### Computed bulk modulus and volume per atom for crystals of space group Cc

In VASP, with PBEsol, the bulk modulus and volume per atom were calculated for 13 crystals of space group Cc, and the table reports the results. Calculations of this kind do not show whether all of these crystals can be made, and some exist only on paper.

```
crystal,bulk modulus (GPa),volume per atom (Å³)
SiSe2,19.80,26.89
SiGeSb2O,21.62,23.73
In2S3,23.34,25.40
SiS2,25.53,22.94
Ga2TeSeS,25.80,26.57
MgSiS3,26.75,22.16
SiGeP2O,33.02,18.59
AlGaSe3,33.68,24.39
BaPCl,34.30,29.48
BaSeS,37.74,30.59
ZnBeCdTe3,49.65,27.67
Si2CSO,58.32,15.66
TiGeN2O,82.35,15.41
```

The bulk modulus ranges from 19.80 GPa for SiSe2 to 82.35 GPa for TiGeN2O. No clear link between the bulk modulus and the volume per atom appears among these crystals. Averaged over the 4 crystals that contain oxygen, the bulk modulus comes to 48.83 GPa. For the others the mean is 30.73 GPa.